# Effective electron mass, effective hole mass, density and band gap across crystals of space group Imm2

Let's look at 17 crystals of space group Imm2. We use VASP 6.6.1 with PBE to calculate their effective electron mass, effective hole mass, density and band gap, and the table sums them up.

<table>
<tr><th>crystal</th><th>electron mass (mₑ)</th><th>hole mass (mₑ)</th><th>density (g/cm³)</th><th>band gap (eV)</th></tr>
<tr><td>Zn4CdSe4S</td><td>0.09</td><td>0.2</td><td>5.0</td><td>1.1</td></tr>
<tr><td>NbCrO4</td><td>1.62</td><td>2.0</td><td>3.2</td><td>0.5</td></tr>
<tr><td>HfTi2SnO8</td><td>0.79</td><td>2.1</td><td>6.2</td><td>1.8</td></tr>
<tr><td>Ta2Sn2Pb4O13</td><td>0.35</td><td>1.3</td><td>8.8</td><td>1.5</td></tr>
<tr><td>Al2Ga2InP5</td><td>0.36</td><td>0.4</td><td>3.5</td><td>1.4</td></tr>
<tr><td>Al2SnPbO6</td><td>0.47</td><td>1.7</td><td>7.2</td><td>0.7</td></tr>
<tr><td>Al2In3As4P</td><td>0.04</td><td>0.1</td><td>4.6</td><td>0.4</td></tr>
<tr><td>Sc2GeSeS3</td><td>0.48</td><td>0.2</td><td>3.7</td><td>0.5</td></tr>
<tr><td>TiSnP2N6</td><td>0.79</td><td>0.9</td><td>3.8</td><td>0.8</td></tr>
<tr><td>Mg2HgTe3</td><td>0.12</td><td>0.3</td><td>5.0</td><td>1.1</td></tr>
<tr><td>Al6GaAs6N</td><td>0.11</td><td>0.2</td><td>3.9</td><td>1.0</td></tr>
<tr><td>Zn4HgTeSe4</td><td>0.05</td><td>0.1</td><td>5.8</td><td>0.4</td></tr>
<tr><td>MgZn6O7</td><td>0.17</td><td>0.5</td><td>5.1</td><td>0.9</td></tr>
<tr><td>Zn3Cd4Se7</td><td>0.07</td><td>0.2</td><td>5.3</td><td>0.6</td></tr>
<tr><td>Zn4CdTe4S</td><td>0.08</td><td>0.2</td><td>5.3</td><td>0.9</td></tr>
<tr><td>AlB4Sb2As3</td><td>0.33</td><td>0.3</td><td>5.1</td><td>0.5</td></tr>
<tr><td>Al2GaP2N</td><td>0.16</td><td>0.5</td><td>3.2</td><td>0.5</td></tr>
</table>

If we scan the effective electron mass column, NbCrO4 comes out on top and Al2In3As4P ends up at the bottom. The table shows a clear tendency. Crystals whose effective electron mass is larger mostly have an effective hole mass that is larger too. One exception shows up with Sc2GeSeS3 and Al2GaP2N: Sc2GeSeS3 has the larger effective electron mass (0.48 mₑ against 0.16 mₑ), and still its effective hole mass is smaller, 0.2 mₑ against 0.5 mₑ. Among these crystals, 5 contain oxygen. Their effective electron mass averages 0.68 mₑ, compared with 0.22 mₑ for the others.

With PBE, we usually get band gaps smaller than the measured values.